# On the maximum gap near the Fermi level and substitution energy of sulfur-doped crystals

The following table holds calculated maximum gap near the Fermi level and substitution energy for 11 sulfur-doped crystals. The calculations used PBEsol and were run in GPAW.

| crystal | crystal structure | defect | max. gap near the Fermi level (eV) | substitution energy (eV) |
|---|---|---|---|---|
| NaF | rock salt | S-doped, cell of 32 atoms | 4.117 | 6.4 |
| Ba2HF3 | R3m | S-doped, cell of 24 atoms | 3.585 | 5.8 |
| Cs3RbI2Br2 | R-3m | S-doped, cell of 32 atoms | 3.239 | 2.9 |
| Zr3Si3N8 | R3 | S-doped, cell of 28 atoms | 2.052 | 1.7 |
| Al4GaAs5 | R3m | S-doped, cell of 30 atoms | 1.129 | 0.1 |
| KNaMg2As2 | Pmm2 | S-doped, −1.5% biaxial strain in the (100) plane, cell of 24 atoms | 0.800 | -0.4 |
| AlIn3As2P2 | Cmm2 | S-doped, cell of 32 atoms | 0.550 | 0.1 |
| Ca3SbN | Pm-3m | S-doped, cell of 35 atoms | 0.523 | 0.1 |
| Zn3P2 | Ia-3 | S-doped, cell of 40 atoms | 0.335 | -0.3 |
| SiGe | Imm2 | S-doped, cell of 30 atoms | 0.323 | 1.1 |
| Na9Sb2P | Immm | S-doped, cell of 24 atoms | 0.211 | -0.4 |

In most cases, where the maximum gap near the Fermi level is larger, the substitution energy is higher too. Compare S-doped KNaMg2As2 and S-doped SiGe: the first has the larger maximum gap near the Fermi level, 0.800 eV against 0.323 eV, but its substitution energy is lower, -0.4 eV against 1.1 eV. The mean substitution energy is -0.2 eV for the 3 crystals that contain phosphorus and 2.2 eV for the others. Energies of the neutral defects are referred to the pure elements, with which the atoms are exchanged.